## Computed band gap, density and effective electron mass for crystals that contain yttrium

For 6 crystals that contain yttrium, the table gives the band gap, density and effective electron mass as obtained from LDA calculations carried out with SIESTA.

```json
[
  {"crystal": "KYS2", "structure": "R-3m", "band gap (eV)": 1.98, "density (g/cm³)": 3.3, "electron mass (mₑ)": 0.5},
  {"crystal": "LiYNCl", "structure": "R3m", "band gap (eV)": 3.40, "density (g/cm³)": 3.9, "electron mass (mₑ)": 0.7},
  {"crystal": "Y2Ge2O5", "structure": "P-3m1", "band gap (eV)": 0.50, "density (g/cm³)": 5.3, "electron mass (mₑ)": 0.4},
  {"crystal": "Y2CuAgO4", "structure": "P-6m2", "band gap (eV)": 2.47, "density (g/cm³)": 5.6, "electron mass (mₑ)": 0.8},
  {"crystal": "YGa2N3", "structure": "I-4m2", "band gap (eV)": 1.17, "density (g/cm³)": 5.7, "electron mass (mₑ)": 0.2},
  {"crystal": "YScInN3", "structure": "P3m1", "band gap (eV)": 1.07, "density (g/cm³)": 6.5, "electron mass (mₑ)": 0.4}
]
```

The band gap and the effective electron mass go roughly hand in hand: a larger band gap usually comes with a larger effective electron mass. An exception is found in YGa2N3 and Y2Ge2O5, where the crystal with the larger band gap, YGa2N3 (1.17 eV against 0.50 eV), has the smaller effective electron mass, 0.2 mₑ against 0.4 mₑ. The largest band gap in the table belongs to LiYNCl (3.40 eV), the smallest to Y2Ge2O5 (0.50 eV).

We should keep in mind that LDA usually gives band gaps smaller than the measured values. We should keep in mind that such calculations do not show whether every one of these crystals can be made. Some are known only on paper.